## Minimum direct gaps of crystals that contain platinum

For 12 crystals that contain platinum, I computed the minimum direct gaps with VASP at the r2SCAN level, and the results are collected in the following table. All structures had first been relaxed using rev-vdW-DF2. I obtained the mean atomic mass from the formula, not from the calculations.

| crystal | mean atomic mass (u) | minimum direct gap (eV) |
|---|---|---|
| PtSO (P3m1) | 81 | 1.42 |
| PtSnP2Se6 (C2) | 85 | 0.88 |
| ZnPtO2 (P4/nmm) | 73 | 1.07 |
| Pt2SeS3 (P3m1) | 94 | 1.05 |
| PtSn4Se8S2 (P3m1) | 91 | 1.05 |
| PtSnSe4 (P2_1/m) | 105 | 0.45 |
| ZrPtSe4 (P2_1/m) | 100 | 0.65 |
| PtSn2Se5S (Cm) | 95 | 1.14 |
| HfPtSe2S2 (Pm) | 99 | 0.91 |
| HfPtSe4 (P2_1/m) | 115 | 0.83 |
| ZrPtS4 (P2/m) | 69 | 1.07 |
| HfPtS4 (P2/m) | 84 | 1.15 |

As a tendency, the mean atomic mass and the minimum direct gap run in opposite directions: the crystals whose mean atomic mass is higher mostly have a minimum direct gap that is smaller. PtSn2Se5S does not fit this tendency: its mean atomic mass is higher than that of PtSnP2Se6 (95 u against 85 u), yet its minimum direct gap is larger (1.14 eV against 0.88 eV).